### Crystals that contain iridium: calculated degree of spin polarisation near the Fermi level, net spin moment per atom and Fermi velocity

The table lists the degree of spin polarisation near the Fermi level, net spin moment per atom and Fermi velocity of 10 crystals that contain iridium, calculated with PBE in GPAW. The mean atomic mass column is derived from the formula, not from the calculations.

| crystal | structure | degree of spin polarisation (%) | net moment per atom (μB) | mean atomic mass (u) | mean Fermi velocity (×10⁵ m/s) |
|---|---|---|---|---|---|
| MnAuIr2 | Pmm2 | 2.04 | 0.771 | 159.1 | 2.769 |
| NiIr2 | CdI2 type | 12.14 | 0.085 | 147.7 | 3.828 |
| CoIr | NiAs type | 14.27 | 0.865 | 125.6 | 3.133 |
| Co3Ir | Pmm2 | 18.26 | 1.282 | 92.3 | 2.759 |
| Co2NiIr | Pmmm | 26.69 | 1.029 | 92.2 | 2.399 |
| Co3Ir | Cu3Au type | 31.03 | 1.333 | 92.3 | 2.967 |
| FeNi2Ir | P-3m1 | 35.45 | 1.147 | 91.4 | 2.514 |
| Mn2PdIr | P4/mmm | 42.82 | 2.166 | 102.1 | 3.074 |
| Co3Ir | Cmmm | 46.05 | 1.313 | 92.3 | 2.969 |
| NbCoNiIr | Pmmm | 49.82 | 0.165 | 100.7 | 2.979 |

As a rule, though not always, a higher Fermi velocity comes with a higher mean atomic mass. Mn2PdIr and MnAuIr2 run against this trend. The Fermi velocity of Mn2PdIr is higher (3.074 ×10⁵ m/s versus 2.769 ×10⁵ m/s), while its mean atomic mass is lower (102.1 u versus 159.1 u). A similar Fermi velocity does not guarantee a similar mean atomic mass: MnAuIr2 and Co3Ir (Pmm2) have a Fermi velocity of 2.769 ×10⁵ m/s and 2.759 ×10⁵ m/s, but a mean atomic mass of 159.1 u and 92.3 u.